A table of band gaps for crystals of space group R3m

For 13 crystals of space group R3m, the band gaps were computed with TPSS in VASP, and the results appear in the table. The structures used here had first been relaxed with PBEsol. No calculation was needed for the mean atomic mass, which followed from each formula.

```
crystal     band gap (eV)  mean atomic mass (u)
SiC                  1.82                    20
TiSiC2               1.28                    25
Ga5As3P2             1.05                    64
AlBP2                0.53                    25
Al3BAs4              0.45                    49
Mg3Hg2SeS4           0.40                    68
MgGeN2               0.30                    31
V2Ni9W               0.00                    68
V2Ir9W               0.00                   168
ZrHf2Cr2N5           0.00                    62
HfVCN                0.00                    64
Si4Ge5Sn             0.00                    59
HgCdSe2              0.00                   118
```

Where the mean atomic mass was higher, the band gap was usually smaller. One exception was Mg3Hg2SeS4 compared with Si4Ge5Sn. Its mean atomic mass was higher, at 68 u versus 59 u, but its band gap, at 0.40 eV, was larger than the 0.00 eV of Si4Ge5Sn. The comparison of Ga5As3P2 with MgGeN2 turned up a further case. The mean atomic mass of Ga5As3P2 was higher (64 u versus 31 u), and yet the band gap of Ga5As3P2 was larger (1.05 eV versus 0.30 eV). The calculations left open whether all of these crystals could be made. A few existed only as predictions on paper.